**Mean nearest-neighbour distance, maximum atomic spin moment and density of crystals that contain vanadium**

The table lists mean nearest-neighbour distance, maximum atomic spin moment and density for 13 crystals that contain vanadium, calculated with SCAN in VASP 6.6.1.

\begin{tabular}{lrrr}
\hline
crystal & mean nearest-neighbour distance (Å) & max. spin moment of an atom (μB) & density (g/cm³) \\
\hline
VPt3 (Cu3Au type) & 2.726 & 1.65 & 18.45 \\
VFe2Si (Heusler) & 2.412 & 0.69 & 7.33 \\
TiVP2 (Imm2) & 2.416 & 0.63 & 4.66 \\
VRh2Sn (I4/mmm) & 2.719 & 1.61 & 10.43 \\
V2NiIrSi2 (R3m) & 2.366 & 1.06 & 7.88 \\
Ti3VN4 (Pm-3m) & 2.113 & 1.75 & 5.51 \\
Pr2V2O7 (Fd-3m) & 2.029 & 1.84 & 6.21 \\
NbV3O8 (Cmmm) & 1.942 & 1.38 & 5.02 \\
V2NiPtSi2 (R3m) & 2.351 & 1.67 & 7.79 \\
V2CoNiSi2 (R3m) & 2.322 & 0.91 & 5.83 \\
NbVO4 (P-4m2) & 1.972 & 1.84 & 5.77 \\
ZrVN2 (P4/mmm) & 2.218 & 1.95 & 6.45 \\
CsVMo2O8 (P-3m1) & 1.902 & 1.68 & 3.75 \\
\hline
\end{tabular}

Crystals with a higher density mostly have a larger mean nearest-neighbour distance. An exception: the density of Pr2V2O7 is higher than that of TiVP2 (6.21 g/cm³ against 4.66 g/cm³), whereas its mean nearest-neighbour distance is smaller (2.029 Å against 2.416 Å). The largest mean nearest-neighbour distance is found for VPt3 and the smallest mean nearest-neighbour distance for CsVMo2O8, at 2.726 Å and 1.902 Å.